### Density of states near the Fermi level and maximum atomic spin moment for a set of films that contain aluminium

The values of density of states near the Fermi level and maximum atomic spin moment below were calculated, not measured. They cover 11 films that contain aluminium and were obtained with PBEsol in VASP 6.6.1.

```
crystal,crystal structure,film,DOS within 0.2 eV of the Fermi level (states/eV per atom),max. spin moment of an atom (μB)
AlCo2Pt(110),–,"8 Å, Pt at the surface",1.124,1.435
Mn5Zn2Al3Co10(110),–,"10 Å, Zn at the surface",1.029,2.997
AlCo(11-20),R-3m,9.4 Å,0.981,1.052
AlFe3(111),Cu3Au type,10.4 Å,0.967,2.266
AlFe3Co2(110),P4/mmm,5.9 Å,0.962,2.858
AlGaFe3(10-11),R-3m,4.2 Å,0.898,2.147
VAlCo2(110),Heusler,8.0 Å,0.875,0.351
TiTaAl3Co(010),Amm2,7.5 Å,0.770,0.000
Al3Co(11-20),R-3m,7.0 Å,0.718,1.098
Al5Fe2Ni7(110),–,"14 Å, Fe at the surface",0.670,2.992
MnAl2Cu(110),P4/mmm,4.0 Å,0.598,2.965
```

AlCo2Pt(110) has the highest density of states near the Fermi level in the table, at 1.124 states/eV per atom. MnAl2Cu(110) has the lowest, at 0.598 states/eV per atom. No clear pattern links the density of states near the Fermi level to the maximum atomic spin moment in this set. With a density of states near the Fermi level of 0.981 states/eV per atom, AlCo(11-20) nearly matches AlFe3(111) at 0.967 states/eV per atom. The maximum atomic spin moment is 1.052 μB for AlCo(11-20) but 2.266 μB for AlFe3(111).